## Crystals that contain lead compared by band gaps

We calculated the band gaps of 12 crystals that contain lead with PBE, running the calculations in Quantum ESPRESSO. The table gathers the results. The geometry of each crystal comes from an earlier relaxation with PBEsol, a separate method. One column needs no calculation at all: the mean atomic mass comes straight from the formula.

| crystal | structure | mean atomic mass (u) | band gap (eV) |
|---|---|---|---|
| Re2Pb | I4/mmm | 193.21 | 0.00 |
| LaTiAlPbO6 | F-43m | 51.70 | 2.60 |
| HfRuPb2O6 | I4mm | 79.00 | 0.00 |
| PbSnS2 | P4/mmm | 97.51 | 0.00 |
| ZnPbB4 | Pmmm | 52.64 | 0.00 |
| PbSnS2 | Imma | 97.51 | 0.00 |
| Pb4SeS3 | Pm | 125.49 | 0.27 |
| BaHf2PbO6 | P4/mmm | 79.75 | 3.45 |
| RbTlPb2I6 | P4/mmm | 146.56 | 1.39 |
| HfSnPb2O6 | R3m | 80.76 | 3.05 |
| HfTi2Pb3O9 | P4mm | 69.32 | 1.65 |
| CdPb3Se2S2 | R3m | 119.51 | 0.50 |

The band gap and the mean atomic mass do not follow each other in any clear way across these crystals. A mean band gap of 2.15 eV for the 5 crystals that contain oxygen stands against 0.31 eV for all the others.